# Crystals that contain scandium: band gap and effective hole mass

The table below lists the band gap and effective hole mass of 8 crystals that contain scandium, all calculated with LDA in SIESTA. The atomic positions and cell shapes are relaxed beforehand with PBE.

```
crystal            band gap (eV)  hole mass (mₑ)
Sc3In2N5 (I4/mmm)          0.423             0.5
Sc2AlGaN4 (Cm)             0.897             0.4
YSc2Al3N6 (Cm)             0.904             0.7
YScAlN3 (I4mm)             0.310             0.4
YScAl4N6 (Cm)              1.240             0.5
Sc2AlIn3N6 (Cm)            1.100             0.5
Sc2HgS4 (P-42m)            1.385             1.5
YScO3 (P2/m)               3.387             0.9
```

Between YScAlN3, at 0.310 eV, and YScO3, at 3.387 eV, lie the band gaps of all the other crystals. Crystals with a larger effective hole mass mostly have a larger band gap as well. The trend does not hold for YSc2Al3N6 and YScAl4N6. The effective hole mass of YSc2Al3N6 (0.7 mₑ) exceeds that of YScAl4N6 (0.5 mₑ), while the band gap of YSc2Al3N6 (0.904 eV) is smaller than the 1.240 eV of YScAl4N6. The 5 crystals that contain aluminium have a mean band gap of 0.890 eV, while the others average 1.732 eV.